The following table holds the density, minimum direct gap and elastic constant C12 of 18 crystals of three elements. The values come from calculations in GPAW 26.7.0 with PBEsol.

```json
[
  {"crystal": "RbMgSb (P4/nmm)", "density (g/cm³)": 3.88, "minimum direct gap (eV)": 1.149, "C12 (GPa)": 8},
  {"crystal": "Cs2PtCl6 (Fm-3m)", "density (g/cm³)": 4.24, "minimum direct gap (eV)": 1.925, "C12 (GPa)": 8},
  {"crystal": "LiSrH3 (cubic perovskite)", "density (g/cm³)": 3.03, "minimum direct gap (eV)": 2.697, "C12 (GPa)": 11},
  {"crystal": "Ba4TeSe3 (Pm-3m)", "density (g/cm³)": 5.09, "minimum direct gap (eV)": 1.649, "C12 (GPa)": 12},
  {"crystal": "CaLiSb (P4/nmm)", "density (g/cm³)": 3.83, "minimum direct gap (eV)": 0.788, "C12 (GPa)": 14},
  {"crystal": "BaLiH3 (cubic perovskite)", "density (g/cm³)": 3.95, "minimum direct gap (eV)": 2.368, "C12 (GPa)": 15},
  {"crystal": "RbBiSe2 (R-3m)", "density (g/cm³)": 6.00, "minimum direct gap (eV)": 1.404, "C12 (GPa)": 18},
  {"crystal": "NaLi5As2 (P3m1)", "density (g/cm³)": 2.47, "minimum direct gap (eV)": 1.186, "C12 (GPa)": 18},
  {"crystal": "NaLiSe (P4/nmm)", "density (g/cm³)": 2.78, "minimum direct gap (eV)": 2.440, "C12 (GPa)": 19},
  {"crystal": "MgHg2Te3 (I-4m2)", "density (g/cm³)": 6.56, "minimum direct gap (eV)": 0.203, "C12 (GPa)": 24},
  {"crystal": "MgCdSe2 (P-4m2)", "density (g/cm³)": 4.52, "minimum direct gap (eV)": 1.430, "C12 (GPa)": 32},
  {"crystal": "MgHg2S3 (I-4m2)", "density (g/cm³)": 5.89, "minimum direct gap (eV)": 0.526, "C12 (GPa)": 39},
  {"crystal": "Ba3GeSe4 (P4/mmm)", "density (g/cm³)": 5.11, "minimum direct gap (eV)": 1.237, "C12 (GPa)": 42},
  {"crystal": "In3AsP2 (P3m1)", "density (g/cm³)": 5.09, "minimum direct gap (eV)": 0.176, "C12 (GPa)": 44},
  {"crystal": "MgAgF3 (cubic perovskite)", "density (g/cm³)": 5.22, "minimum direct gap (eV)": 2.526, "C12 (GPa)": 52},
  {"crystal": "SrPbF4 (R-3m)", "density (g/cm³)": 6.22, "minimum direct gap (eV)": 4.850, "C12 (GPa)": 55},
  {"crystal": "AlInSe3 (R3c)", "density (g/cm³)": 5.56, "minimum direct gap (eV)": 0.363, "C12 (GPa)": 60},
  {"crystal": "Ru4Si3Ge (R3)", "density (g/cm³)": 8.81, "minimum direct gap (eV)": 0.278, "C12 (GPa)": 154}
]
```

Crystals with a higher density tend to have a higher elastic constant C12. Compared with NaLi5As2, Cs2PtCl6 has a higher density (4.24 g/cm³ against 2.47 g/cm³) but an elastic constant C12 that is lower (8 GPa against 18 GPa). This pair runs against the tendency. Likewise, RbBiSe2 has a higher density than In3AsP2 (6.00 g/cm³ against 5.09 g/cm³) and still shows a lower elastic constant C12 (18 GPa against 44 GPa).